This table covers 12 crystals that contain beryllium. It gives their formation energy and volume per atom, calculated with MACE-MPA-0. The program was MACE. The mean atomic mass is taken directly from the formula.

```
crystal,structure,formation energy (eV/atom),volume per atom (Å³),mean atomic mass (u)
Mg2BeB2O6,Pnn2,-2.6332,8.732,15.93
Be3CdO4,I-42m,-2.2293,9.038,25.43
SrBeO2,Cmcm,-2.7854,11.466,32.16
La2BeSnO6,R-3,-2.7780,12.058,50.15
BeAl,CsCl type,0.3018,12.295,18.00
Zn2BeHgS4,P3m1,-0.6307,20.225,58.58
Zn2BeTeS2,Imm2,-0.6482,20.985,55.25
Be3CdTe2S2,R3m,-0.5107,21.707,57.35
BeAu4S6,R-3m,-0.0323,23.064,89.93
CaBeSeS,P3m1,-1.0599,23.962,40.03
BaBe2Sb2,I4/mmm,-0.3183,24.471,79.77
BeCdSn2As4,I-42m,-0.1421,25.732,82.32
```

Of all entries, BeCdSn2As4 has the largest volume per atom: 25.732 Å³. At the other end is Mg2BeB2O6, with 8.732 Å³. There is a positive tendency. Where the volume per atom is larger, the mean atomic mass is mostly higher too. Compare CaBeSeS and Zn2BeHgS4. The volume per atom of CaBeSeS is larger: 23.962 Å³ against 20.225 Å³. But its mean atomic mass is lower: 40.03 u against 58.58 u. Crystals that contain oxygen: 4 entries, mean volume per atom 10.323 Å³. All others: mean volume per atom 21.555 Å³.